Below are 7 single layers. The ionisation energy and in-plane Young's modulus in the table come from rev-vdW-DF2 calculations run in CP2K 2026.2.

```
crystal	ionisation energy (eV)	in-plane Young's modulus (N/m)
ZnAl2S4	5.069	120
TiS2	6.930	53
HfSeS	6.002	77
MgAl2S4	5.334	114
WSe2	5.226	120
MoSe2	5.368	105
GeSb2Te4	5.112	82
```

The ionisation energy ranges from 5.069 eV for ZnAl2S4 up to 6.930 eV for TiS2. The in-plane Young's modulus and the ionisation energy tend to move in opposite directions in this table. The trend breaks for MgAl2S4 and GeSb2Te4. Although MgAl2S4 has the higher in-plane Young's modulus of the two (114 N/m and 82 N/m), its ionisation energy is higher, at 5.334 eV against 5.112 eV. Split the table into the 4 crystals that contain sulfur and the others: the mean ionisation energy is 5.834 eV for the first group and 5.235 eV for the second.